**Computed substitution energy and density of states near the Fermi level of point defects in crystals that contain silicon**

The table lists substitution energy and density of states near the Fermi level for 17 point defects in crystals that contain silicon, calculated at the r2SCAN level with VASP 6.6.1.

<table>
<tr><th>crystal</th><th>crystal structure</th><th>defect</th><th>substitution energy (eV)</th><th>DOS within 0.4 eV of the Fermi level (states/eV per atom)</th></tr>
<tr><td>WSi2</td><td>I4/mmm</td><td>Au-doped, cell of 27 atoms</td><td>2.9</td><td>0.285</td></tr>
<tr><td>Ta2Si</td><td>I4/mcm</td><td>Sn-doped, cell of 24 atoms</td><td>2.7</td><td>0.518</td></tr>
<tr><td>CoSi2</td><td>fluorite</td><td>Ga-doped, cell of 24 atoms</td><td>2.3</td><td>0.216</td></tr>
<tr><td>Pt2Si</td><td>I4/mmm</td><td>Ag-doped, cell of 24 atoms</td><td>1.8</td><td>0.261</td></tr>
<tr><td>Hf3Si2</td><td>P4/mbm</td><td>Al-doped, cell of 30 atoms</td><td>1.2</td><td>0.629</td></tr>
<tr><td>CaSi2</td><td>R-3m</td><td>Na-doped, cell of 24 atoms</td><td>1.2</td><td>0.125</td></tr>
<tr><td>RuSi</td><td>CsCl type</td><td>Ge-doped, cell of 32 atoms</td><td>0.9</td><td>0.131</td></tr>
<tr><td>AlCo2Si2</td><td>P-3m1</td><td>Ge-doped, cell of 45 atoms</td><td>0.8</td><td>0.325</td></tr>
<tr><td>Co3NiSi8</td><td>Pm-3m</td><td>Ga-doped, cell of 24 atoms</td><td>0.6</td><td>0.303</td></tr>
<tr><td>Ti2SiGe</td><td>C2/m</td><td>Sb-doped, cell of 28 atoms</td><td>0.3</td><td>0.577</td></tr>
<tr><td>Ti4Si3Ge</td><td>Fmmm</td><td>Sc-doped, cell of 32 atoms</td><td>0.2</td><td>0.563</td></tr>
<tr><td>NiPtSi2</td><td>P4mm</td><td>Co-doped, cell of 32 atoms</td><td>0.1</td><td>0.224</td></tr>
<tr><td>ZrTiSi4</td><td>F222</td><td>Hf-doped, cell of 36 atoms</td><td>0.1</td><td>0.339</td></tr>
<tr><td>V3Si</td><td>Pm-3n</td><td>Mn-doped, cell of 32 atoms</td><td>0.1</td><td>1.117</td></tr>
<tr><td>TiNiSi4</td><td>P4/mmm</td><td>Co-doped, cell of 24 atoms</td><td>0.0</td><td>0.321</td></tr>
<tr><td>Si2GeSnC2</td><td>P3m1</td><td>B-doped, cell of 36 atoms</td><td>-0.2</td><td>0.055</td></tr>
<tr><td>Pt2Si3</td><td>P6_3/mmc</td><td>Ga-doped, cell of 40 atoms</td><td>-0.7</td><td>0.263</td></tr>
</table>

- The substitution energy appears unrelated to the density of states near the Fermi level within this set.
- The substitution energy ranges from -0.7 eV for Ga-doped Pt2Si3 to 2.9 eV for Au-doped WSi2.
- Despite similar densities of states near the Fermi level, 0.261 states/eV per atom and 0.263 states/eV per atom, the substitution energy of Ag-doped Pt2Si (1.8 eV) differs clearly from that of Ga-doped Pt2Si3 (-0.7 eV).

Energies are given for neutral defects, referenced to the pure elements for exchanged atoms.